# Calculated density, mean nearest-neighbour distance and formation energy of crystals that contain magnesium

The density, mean nearest-neighbour distance and formation energy given here for 16 crystals that contain magnesium were obtained by calculation, with PBE as the method and the unnamed code as the code. No calculation is needed for the mean atomic mass, since it follows from the formula alone.

```
crystal        structure  mean atomic mass (u)  density (g/cm³)  mean nearest-neighbour distance (Å)  formation energy (eV/atom)
MgHg5S6               Cm                 101.6            6.433                                 2.55                      -0.357
MgCuO2            Pmn2_1                  30.0            4.147                                 1.97                      -1.463
Mg3ZnHg2Te6         P3m1                 108.8            5.247                                 2.80                      -0.555
MgIn2S4           spinel                  54.6            3.930                                 2.54                      -0.825
MgSiGe               R3m                  41.7            3.395                                 2.61                       0.011
Mg4SiGeO8            I-4                  23.3            3.196                                 1.79                      -2.516
MgZn3Se4            R-3m                  67.0            5.637                                 2.69                      -0.597
MgZn3Sn2Se3S3       P31m                  65.9            4.197                                 2.51                      -0.593
Mg3CdHgSe5          Imm2                  78.1            4.600                                 2.62                      -0.914
La6MgIn               Cm                 121.6            5.978                                 3.41                      -0.143
Mg2Sn2As3            R3m                  73.0            5.051                                 2.75                      -0.212
Mg4SiSn3N8          P3m1                  37.1            4.562                                 1.96                      -0.362
MgBe8CdCu2         P-4m2                  28.0            4.485                                 2.32                       0.023
Mg4Ti2SiGeO12         R3                  24.3            4.018                                 1.90                      -2.642
MgCd3HgTe5          Imm2                 120.0            5.536                                 2.85                      -0.482
MgAlInS4            Imma                  42.0            3.311                                 2.48                      -0.994
```

Looking at the density column, MgHg5S6 stands at the top with 6.433 g/cm³, whereas Mg4SiGeO8, at 3.196 g/cm³, has the lowest density of the table. For most pairs of crystals in the table, the one whose mean atomic mass is higher also has the higher density. The comparison between MgIn2S4 and MgBe8CdCu2 departs from this pattern, since MgIn2S4 has the higher mean atomic mass, 54.6 u against 28.0 u, while its density is lower, 3.930 g/cm³ against 4.485 g/cm³. Density is the mean atomic mass divided by the volume per atom, so a crystal with heavier atoms can still be less dense if each atom has enough room. This is the case for MgIn2S4: its volume per atom is 23.070 Å³, while that of MgBe8CdCu2 is 10.364 Å³. Likewise, MgAlInS4 has a higher mean atomic mass than MgCuO2 (42.0 u against 30.0 u), and still the density of MgAlInS4 is lower, with 3.311 g/cm³ compared with 4.147 g/cm³. Although its atoms are heavier, MgAlInS4 is the less dense of the two because they take up more room, with a volume per atom of 21.089 Å³ against 11.998 Å³ for MgCuO2. Since density is the mean atomic mass divided by the volume per atom, the larger volume accounts for the difference. The comparison of MgZn3Se4 with MgZn3Sn2Se3S3 shows that nearly equal mean atomic mass (67.0 u against 65.9 u) can come with a clearly different density (5.637 g/cm³ against 4.197 g/cm³). If the crystals that contain germanium are taken separately, their 3 values of density average 3.536 g/cm³, whereas the others average 4.855 g/cm³.